Here we have 14 point defects in crystals that contain strontium, and for each of them the distance to the site's neighbours and change in volume per atom as calculated with SevenNet-l3i5. The calculations were run in SevenNet.

```json
[
  {"crystal": "SrWO4", "crystal structure": "I4_1/amd", "defect": "12.5% V", "mean distance to neighbours (Å)": 1.75, "change in volume (%)": -0.896},
  {"crystal": "Sr3ZrTi2O9", "crystal structure": "P-3m1", "defect": "Nb-doped, cell of 45 atoms", "mean distance to neighbours (Å)": 2.01, "change in volume (%)": 1.446},
  {"crystal": "SrSiO3", "crystal structure": "C2/c", "defect": "In-doped, cell of 30 atoms", "mean distance to neighbours (Å)": 2.04, "change in volume (%)": 4.093},
  {"crystal": "SrCaRu2O6", "crystal structure": "Amm2", "defect": "P-doped, cell of 30 atoms", "mean distance to neighbours (Å)": 2.13, "change in volume (%)": 3.879},
  {"crystal": "Sr2ZrRuO6", "crystal structure": "I4/m", "defect": "16.7% F", "mean distance to neighbours (Å)": 2.24, "change in volume (%)": 2.851},
  {"crystal": "SrMg2N2", "crystal structure": "P-3m1", "defect": "S-doped, cell of 30 atoms", "mean distance to neighbours (Å)": 2.51, "change in volume (%)": 4.136},
  {"crystal": "Ba3Sr3Pb2O2", "crystal structure": "P-4m2", "defect": "16.7% Ca", "mean distance to neighbours (Å)": 2.54, "change in volume (%)": -1.141},
  {"crystal": "SrPtSb", "crystal structure": "P-6m2", "defect": "12.5% Sn, +0.75% biaxial strain in the (0001) plane", "mean distance to neighbours (Å)": 2.60, "change in volume (%)": -0.116},
  {"crystal": "SrO", "crystal structure": "rock salt", "defect": "12.5% Ag", "mean distance to neighbours (Å)": 2.65, "change in volume (%)": -1.770},
  {"crystal": "SrTiO3", "crystal structure": "I4/mcm", "defect": "Ru-doped, cell of 40 atoms", "mean distance to neighbours (Å)": 2.74, "change in volume (%)": -1.270},
  {"crystal": "SrGa2", "crystal structure": "P6/mmm", "defect": "Ca-doped, cell of 24 atoms", "mean distance to neighbours (Å)": 3.43, "change in volume (%)": -1.376},
  {"crystal": "SrAg2", "crystal structure": "Imma", "defect": "Hf-doped, cell of 24 atoms", "mean distance to neighbours (Å)": 3.49, "change in volume (%)": -3.776},
  {"crystal": "SrGaAg2", "crystal structure": "R-3m", "defect": "12.5% Ca", "mean distance to neighbours (Å)": 3.52, "change in volume (%)": -0.994},
  {"crystal": "Sr", "crystal structure": "fcc", "defect": "12.5% La", "mean distance to neighbours (Å)": 4.18, "change in volume (%)": -6.042}
]
```

Of all the crystals listed, Sr with 12.5% La has the largest distance to the site's neighbours (4.18 Å) and SrWO4 with 12.5% V the smallest (1.75 Å). The distance to the site's neighbours and the change in volume per atom tend to run against each other. Where the distance to the site's neighbours is larger, the change in volume per atom is mostly smaller. One exception is S-doped SrMg2N2 compared with SrWO4 with 12.5% V. Although the distance to the site's neighbours of S-doped SrMg2N2 is larger, at 2.51 Å against 1.75 Å, its change in volume per atom of 4.136 % is larger than the −0.896 % of SrWO4 with 12.5% V. SrGaAg2 with 12.5% Ca and SrO with 12.5% Ag also fail to follow the pattern. The values 3.52 Å and 2.65 Å give SrGaAg2 with 12.5% Ca the larger distance to the site's neighbours, but SrGaAg2 with 12.5% Ca reaches a change in volume per atom of −0.994 %, which is larger than the −1.770 % of SrO with 12.5% Ag.